### Crystals of space group I-42m that contain tellurium compared by lattice parameter a and density

The table below lists the lattice parameter a and density of 14 crystals of space group I-42m that contain tellurium, calculated with LDA in CP2K 2026.2. Unlike the other columns, the mean atomic mass is taken from the formula rather than calculated.

| crystal | a (Å) | density (g/cm³) | mean atomic mass (u) |
|---|---|---|---|
| Ga4GeSb2Te | 5.975 | 5.62 | 90 |
| CsAg2SbTe4 | 7.517 | 5.78 | 123 |
| Cu2HgSnTe4 | 6.170 | 6.83 | 120 |
| Al4GeSb2Te | 6.010 | 4.22 | 69 |
| Rb2HgSnTe4 | 8.617 | 6.15 | 125 |
| CdCu2SnTe4 | 6.163 | 6.21 | 109 |
| TiCu2HgTe4 | 6.043 | 6.65 | 111 |
| Ag2HgSiTe4 | 6.244 | 6.57 | 119 |
| CdAg2GeTe4 | 6.277 | 6.15 | 114 |
| GaIn3Te4 | 8.227 | 6.60 | 116 |
| CdAg2SiTe4 | 6.225 | 5.97 | 108 |
| ZnCu2GeTe4 | 5.960 | 6.13 | 97 |
| Zn4TeSe2S | 5.629 | 5.41 | 72 |
| Al2CuAgTe4 | 6.031 | 5.48 | 92 |

Of all entries, Rb2HgSnTe4 has the largest lattice parameter a at 8.617 Å, while Zn4TeSe2S has the smallest at 5.629 Å. By and large, lattice parameter a increases along with mean atomic mass across these crystals.

Against the tendency, Cu2HgSnTe4 shows a higher mean atomic mass than CdAg2GeTe4 (120 u vs. 114 u), while its lattice parameter a is smaller (6.170 Å vs. 6.277 Å). TiCu2HgTe4 and CdAg2SiTe4 form a further exception. TiCu2HgTe4 has the higher mean atomic mass (111 u against 108 u), yet its lattice parameter a (6.043 Å) is smaller than that of CdAg2SiTe4 (6.225 Å). With a mean atomic mass of 114 u for CdAg2GeTe4 and 116 u for GaIn3Te4, the two are close in mean atomic mass. Their lattice parameters a, 6.277 Å and 8.227 Å, are not.